## Results for crystals that contain nickel: degree of spin polarisation near the Fermi level, Fermi velocity and net spin moment per atom

The values below are degree of spin polarisation near the Fermi level, Fermi velocity and net spin moment per atom of 9 crystals that contain nickel, computed with vdW-DF-cx as implemented in SIESTA. Before these calculations, all structures had been relaxed with PBEsol. The column for mean atomic mass is derived from the formula alone.

```json
[
  {"crystal": "MnFeCoNi (Pmm2)", "degree of spin polarisation (%)": 27.7, "mean Fermi velocity (×10⁵ m/s)": 2.240, "net moment per atom (μB)": 0.883, "mean atomic mass (u)": 57},
  {"crystal": "NiCu (C2/m)", "degree of spin polarisation (%)": 44.5, "mean Fermi velocity (×10⁵ m/s)": 2.207, "net moment per atom (μB)": 0.119, "mean atomic mass (u)": 61},
  {"crystal": "CoNiPt (Imm2)", "degree of spin polarisation (%)": 60.8, "mean Fermi velocity (×10⁵ m/s)": 3.228, "net moment per atom (μB)": 0.938, "mean atomic mass (u)": 104},
  {"crystal": "AlCoNiCu (P4mm)", "degree of spin polarisation (%)": 55.8, "mean Fermi velocity (×10⁵ m/s)": 2.323, "net moment per atom (μB)": 0.412, "mean atomic mass (u)": 52},
  {"crystal": "Co2NiCu (Imm2)", "degree of spin polarisation (%)": 70.5, "mean Fermi velocity (×10⁵ m/s)": 2.529, "net moment per atom (μB)": 0.939, "mean atomic mass (u)": 60},
  {"crystal": "FeCoNiPd (Pmm2)", "degree of spin polarisation (%)": 71.0, "mean Fermi velocity (×10⁵ m/s)": 2.718, "net moment per atom (μB)": 1.340, "mean atomic mass (u)": 70},
  {"crystal": "Fe2NiCu (R-3m)", "degree of spin polarisation (%)": 41.2, "mean Fermi velocity (×10⁵ m/s)": 3.306, "net moment per atom (μB)": 1.357, "mean atomic mass (u)": 58},
  {"crystal": "NiAg (P3m1)", "degree of spin polarisation (%)": 66.5, "mean Fermi velocity (×10⁵ m/s)": 2.449, "net moment per atom (μB)": 0.257, "mean atomic mass (u)": 83},
  {"crystal": "Fe2NiPt (R-3m)", "degree of spin polarisation (%)": 60.4, "mean Fermi velocity (×10⁵ m/s)": 3.527, "net moment per atom (μB)": 1.594, "mean atomic mass (u)": 91}
]
```

The Fermi velocity ranges from 2.207 ×10⁵ m/s for NiCu to 3.527 ×10⁵ m/s for Fe2NiPt. Most crystals with a higher Fermi velocity also show a larger net spin moment per atom, although the pattern is not strict. Against this tendency, NiAg combines a higher Fermi velocity than MnFeCoNi (2.449 ×10⁵ m/s against 2.240 ×10⁵ m/s) with a net spin moment per atom that is smaller (0.257 μB against 0.883 μB). With 2.240 ×10⁵ m/s and 2.207 ×10⁵ m/s, the Fermi velocity of MnFeCoNi and NiCu is almost equal. Their net spin moment per atom differs clearly, 0.883 μB for MnFeCoNi and 0.119 μB for NiCu.